Crystals of two elements compared by density, transverse speed of sound and volume per atom

The table below lists the density, transverse speed of sound and volume per atom of 9 crystals of two elements, calculated with r2SCAN in VASP 6.6.1.

| crystal | structure | density (g/cm³) | transverse speed of sound (km/s) | volume per atom (Å³) |
|---|---|---|---|---|
| AcLa | P4/mmm | 7.320 | 1.3 | 41.51 |
| InSb | zinc blende | 5.575 | 2.0 | 35.23 |
| Th3Sc | Cu3Au type | 9.996 | 1.8 | 30.78 |
| CdP4 | P2_1/c | 3.803 | 2.9 | 20.64 |
| PaN | wurtzite | 11.047 | 1.9 | 18.42 |
| PdPt | P4/mmm | 16.568 | 1.9 | 15.11 |
| TiSi | Cmmm | 4.370 | 3.5 | 14.43 |
| BiO2 | C2/c | 9.328 | 2.2 | 14.30 |
| GeO2 | P3_121 | 4.221 | 2.5 | 13.72 |

At 3.5 km/s, the transverse speed of sound of TiSi is the highest listed, whereas that of AcLa, at 1.3 km/s, is the lowest. Crystals with a higher transverse speed of sound tend to have a lower density, though the trend is not strict. Not every pair follows it, however. For PaN the transverse speed of sound is 1.9 km/s and for AcLa it is 1.3 km/s, so PaN has the higher transverse speed of sound, but its density of 11.047 g/cm³ is higher than the 7.320 g/cm³ found for AcLa.